# Films that contain aluminium: density of states near the Fermi level, surface energy and work function

Below are r2SCAN results for 10 films that contain aluminium. The calculations were run in GPAW 26.7.0 and give the density of states near the Fermi level, surface energy and work function of each crystal.

```
crystal,crystal structure,film,DOS within 0.2 eV of the Fermi level (states/eV per atom),surface energy (J/m²),work function (eV)
Al3Ru2(101),I4/mmm,12.0 Å,0.3,2.671,3.898
AlCu3(100),Pmmn,8.3 Å,0.4,1.475,4.877
SrAlGe(11-20),P-6m2,10.7 Å,0.4,0.845,3.721
Al2RhIr(110),P4/mmm,8.4 Å,0.4,2.030,5.007
Al3CoNiCu(010),Amm2,4.1 Å,0.5,1.691,4.824
YAl3Ni(010),Pnma,8.0 Å,0.5,1.587,4.090
TiAl(100),P4/nmm,5.6 Å,0.7,1.619,3.578
NbAlNi2(110),Heusler,8.4 Å,0.7,2.078,4.346
NbAlRu2(110),Heusler,4.3 Å,0.7,2.599,4.590
TiAlCoCu(110),Pmm2,8.7 Å,0.9,1.624,4.454
```

- Of all crystals listed, Al2RhIr(110) has the largest work function (5.007 eV). TiAl(100) has the smallest work function (3.578 eV).
- No clear trend links the surface energy to the work function here.
- Of the crystals listed, 3 contain copper. These have a mean work function of 4.718 eV, compared with 4.176 eV for the remainder.
- The surface energy of TiAl(100) (1.619 J/m²) is close to that of TiAlCoCu(110) (1.624 J/m²). The work function, however, is 3.578 eV for TiAl(100) and 4.454 eV for TiAlCoCu(110).